This table brings together 9 crystals of the CdI2 type and reports their maximum zone-centre phonon frequency without LO shift, elastic constant C13, Young's modulus and elastic constant C12, which we compute with MACE-MPA-0 in MACE.

| crystal | max. phonon at Γ, no LO shift (cm⁻¹) | C13 (GPa) | Young's modulus (GPa) | C12 (GPa) |
|---|---|---|---|---|
| CoCu2 | 214 | 75.5 | 173.1 | 117.32 |
| MnFe2 | 228 | 14.3 | 191.3 | 50.95 |
| NbMo2 | 231 | 236.4 | 251.3 | 209.07 |
| Co2Ir | 236 | 135.7 | 349.3 | 178.52 |
| Co2Ni | 237 | 111.6 | 269.6 | 135.19 |
| Co2Cu | 247 | 86.0 | 224.9 | 129.14 |
| FeNi2 | 260 | 108.3 | 219.6 | 119.97 |
| Ni2Rh | 261 | 129.9 | 269.5 | 155.38 |
| Al2Co | 300 | 64.6 | 125.9 | 84.30 |

We find no clear connection between the elastic constant C13 and the maximum zone-centre phonon frequency without LO shift among these crystals. At the top of the range in maximum zone-centre phonon frequency without LO shift stands Al2Co with 300 cm⁻¹. At the bottom stands CoCu2 with 214 cm⁻¹.